### A comparison of change in volume per atom and distance to the site's neighbours across point defects in crystals that contain silicon

For 15 point defects in crystals that contain silicon, the change in volume per atom and distance to the site's neighbours were calculated with r2SCAN+rVV10 using the unnamed plane-wave code, and the results are gathered in the following table.

| crystal | crystal structure | defect | change in volume (%) | mean distance to neighbours (Å) |
|---|---|---|---|---|
| Si3PbC4 | P3m1 | Ga-doped, cell of 32 atoms | -3.011 | 2.0012 |
| Ti3NbSi2Ge2 | Pm | Cu-doped, cell of 32 atoms | -0.780 | 2.7691 |
| Mo5Si3 | I4/mcm | 5% V | -0.645 | 2.4886 |
| Ti2MoSi2 | P4/mbm | W-doped, cell of 30 atoms | -0.095 | 2.5595 |
| NiRuSi2 | P2_1 | 12.5% Ir | 0.148 | 2.6419 |
| Co3IrSi4 | R3 | 16.7% Ni | 0.488 | 2.5647 |
| SiGe | zinc blende | V-doped, cell of 54 atoms | 0.517 | 2.4438 |
| Cu2SiS3 | Cmc2_1 | Se-doped, cell of 36 atoms | 0.921 | 2.3527 |
| Ti3TaSi3Ge | Pmm2 | In-doped, cell of 32 atoms | 1.131 | 2.8521 |
| CdSiP2 | I-42d | Pb-doped, cell of 40 atoms | 1.506 | 2.7905 |
| Si11Ge3 | Cm | Bi-doped, cell of 28 atoms | 2.081 | 2.6680 |
| HfNi2Si2 | I4/mmm | Sb-doped, cell of 25 atoms | 3.324 | 2.4456 |
| WSi2 | I4/mmm | Ca-doped, cell of 27 atoms | 3.459 | 2.7148 |
| ZnSiN2 | Pna2_1 | Sb-doped, cell of 32 atoms | 3.997 | 2.0506 |
| NiSi | P2_13 | 25% Sn | 12.086 | 2.5627 |

Of all the crystals listed, NiSi with 25% Sn shows the largest change in volume per atom (12.086 %), while the smallest change in volume per atom belongs to Ga-doped Si3PbC4 (-3.011 %). For the crystals considered here, knowing the change in volume per atom says little about the distance to the site's neighbours, as no consistent relation between them can be seen.